The change in volume per atom and distance to the site's neighbours of 13 sulfur-doped crystals were calculated with CP2K at the LDA level and are collected in the table.

```json
[
  {"crystal": "AlGaPN", "crystal structure": "P3m1", "defect": "S-doped, cell of 36 atoms", "change in volume (%)": 0.10, "mean distance to neighbours (Å)": 2.312},
  {"crystal": "AlSe", "crystal structure": "P-6m2", "defect": "S-doped, cell of 32 atoms", "change in volume (%)": -0.83, "mean distance to neighbours (Å)": 2.324},
  {"crystal": "ZnCd5Hg2Se8", "crystal structure": "Cm", "defect": "S-doped, cell of 32 atoms", "change in volume (%)": -0.78, "mean distance to neighbours (Å)": 2.524},
  {"crystal": "Sb2Te2Se", "crystal structure": "R-3m", "defect": "S-doped, cell of 35 atoms", "change in volume (%)": -1.05, "mean distance to neighbours (Å)": 2.672},
  {"crystal": "Ge2SnTe2Se", "crystal structure": "P3m1", "defect": "S-doped, cell of 24 atoms", "change in volume (%)": -0.92, "mean distance to neighbours (Å)": 2.784},
  {"crystal": "Al4AsP3", "crystal structure": "Pm", "defect": "S-doped, cell of 32 atoms", "change in volume (%)": -0.10, "mean distance to neighbours (Å)": 2.426},
  {"crystal": "Si3Ge3N8", "crystal structure": "Pm", "defect": "S-doped, cell of 28 atoms", "change in volume (%)": 4.52, "mean distance to neighbours (Å)": 2.171},
  {"crystal": "In3AsPN", "crystal structure": "P3m1", "defect": "S-doped, cell of 24 atoms", "change in volume (%)": 0.33, "mean distance to neighbours (Å)": 2.575},
  {"crystal": "Al2PN", "crystal structure": "R3m", "defect": "S-doped, cell of 28 atoms", "change in volume (%)": 3.90, "mean distance to neighbours (Å)": 2.417},
  {"crystal": "Si3N4", "crystal structure": "I-43d", "defect": "S-doped, cell of 28 atoms", "change in volume (%)": 4.46, "mean distance to neighbours (Å)": 2.103},
  {"crystal": "BiTe", "crystal structure": "P-3m1", "defect": "S-doped, cell of 36 atoms", "change in volume (%)": -1.14, "mean distance to neighbours (Å)": 2.798},
  {"crystal": "GeBi2Te2Se2", "crystal structure": "R3m", "defect": "S-doped, cell of 28 atoms", "change in volume (%)": -0.60, "mean distance to neighbours (Å)": 2.995},
  {"crystal": "Al2B3As5", "crystal structure": "R3m", "defect": "S-doped, cell of 30 atoms", "change in volume (%)": 0.27, "mean distance to neighbours (Å)": 2.325}
]
```

In most cases a crystal with a larger change in volume per atom has a smaller distance to the site's neighbours. One exception is S-doped In3AsPN, whose change in volume per atom of 0.33 % is larger than the -0.83 % of S-doped AlSe, whilst its distance to the site's neighbours, 2.575 Å, is larger than 2.324 Å.

The tendency also fails for S-doped Al2PN and S-doped AlGaPN, where S-doped Al2PN has the larger change in volume per atom, at 3.90 % against 0.10 %, while its distance to the site's neighbours of 2.417 Å is larger than the 2.312 Å of S-doped AlGaPN. The 4 crystals that contain tellurium have a mean distance to the site's neighbours of 2.812 Å, against 2.353 Å for the rest.